Computed values for crystals of space group Pmmm that contain fluorine: effective electron mass and lattice parameter a

The following table gathers 6 crystals of space group Pmmm that contain fluorine. For each of them, the effective electron mass and lattice parameter a were obtained by calculation with PBE in GPAW.

| crystal | electron mass (mₑ) | a (Å) |
|---|---|---|
| CsCdIF2 | 0.37 | 4.0932 |
| HfSn3F10 | 0.43 | 3.7790 |
| CsPbIF2 | 0.49 | 4.3537 |
| HfGe3F10 | 0.54 | 3.6946 |
| Mg3ZnF8 | 0.56 | 3.1133 |
| Mg3HgF8 | 0.72 | 3.1945 |

The effective electron mass tends to run against the lattice parameter a. Crystals whose lattice parameter a is larger mostly show a smaller effective electron mass, though not in every case. One departure from the rule is found in CsPbIF2, whose lattice parameter a of 4.3537 Å is larger than the 4.0932 Å of CsCdIF2, while its effective electron mass of 0.49 mₑ is larger than the 0.37 mₑ of CsCdIF2. The largest lattice parameter a in the table belongs to CsPbIF2 (4.3537 Å), the smallest to Mg3ZnF8 (3.1133 Å).